**Crystals of space group I422 that contain tin: density, lattice parameter a and band gap**

Here we collect the density, lattice parameter a and band gap of 9 crystals of space group I422 that contain tin. The values come from calculations with r2SCAN, run in VASP 6.6.1.

```
crystal      density (g/cm³)  a (Å)  band gap (eV)
MnRuSn4                  8.8  6.608           0.00
SrCaPd8Sn4               8.6  8.106           0.00
SrCaNi8Sn4               7.6  7.751           0.00
SrCaCo8Sn4               7.2  8.078           0.00
KLiSn4I10                4.8  8.845           1.69
KLiSn4Br10               4.4  8.257           2.59
CsLiSn4Cl10              3.5  7.955           3.29
NaLiSn4Cl10              3.4  7.893           3.14
KLiSn4Cl10               3.4  7.873           3.26
```

The series KLiSn4Cl10 3.26 eV, KLiSn4Br10 2.59 eV, KLiSn4I10 1.69 eV changes one element down a group. Its band gap goes down at each step. The band gap and the density tend to move in opposite directions. A larger band gap usually goes with a lower density. CsLiSn4Cl10 and NaLiSn4Cl10 go against this trend. CsLiSn4Cl10 has the larger band gap of the two, 3.29 eV against 3.14 eV. Yet its density is higher: 3.5 g/cm³ against 3.4 g/cm³. Among these crystals, 5 contain lithium. Their mean band gap is 2.79 eV. For the rest it is 0.00 eV.